**Crystals of space group Immm that contain oxygen: formation energy, mean nearest-neighbour distance and density**

This data set lists the formation energy, mean nearest-neighbour distance and density of 9 crystals of space group Immm that contain oxygen, all calculated with r2SCAN in VASP 6.6.1.

| crystal | formation energy (eV/atom) | mean nearest-neighbour distance (Å) | density (g/cm³) |
|---|---|---|---|
| ZrTi2O6 | -3.28 | 2.0777 | 5.30 |
| Zr3SnO8 | -3.26 | 2.0838 | 5.66 |
| Ta3NbAl4O16 | -3.17 | 1.9381 | 6.70 |
| HfNb3O8 | -3.02 | 2.0221 | 6.76 |
| TiNb3O8 | -2.95 | 1.9780 | 5.49 |
| HfSiGe2O8 | -2.53 | 1.8481 | 6.79 |
| Sr3Cd2O5 | -2.17 | 2.2805 | 5.82 |
| Ir3RuO8 | -1.02 | 1.9605 | 10.44 |
| PdPb2O3 | -0.91 | 2.1925 | 10.06 |

The density ranges from 5.30 g/cm³ for ZrTi2O6 to 10.44 g/cm³ for Ir3RuO8. There is a tendency, with some exceptions, for the density to be higher in crystals where the formation energy is higher.

Not every pair follows the trend. TiNb3O8, whose formation energy is higher than that of Ta3NbAl4O16 (-2.95 eV/atom versus -3.17 eV/atom), has a density of 5.49 g/cm³, which is lower than the 6.70 g/cm³ found for Ta3NbAl4O16. Another case is Sr3Cd2O5, whose formation energy of -2.17 eV/atom is higher than the -3.02 eV/atom of HfNb3O8, while its density, 5.82 g/cm³, is lower than the 6.76 g/cm³ of HfNb3O8.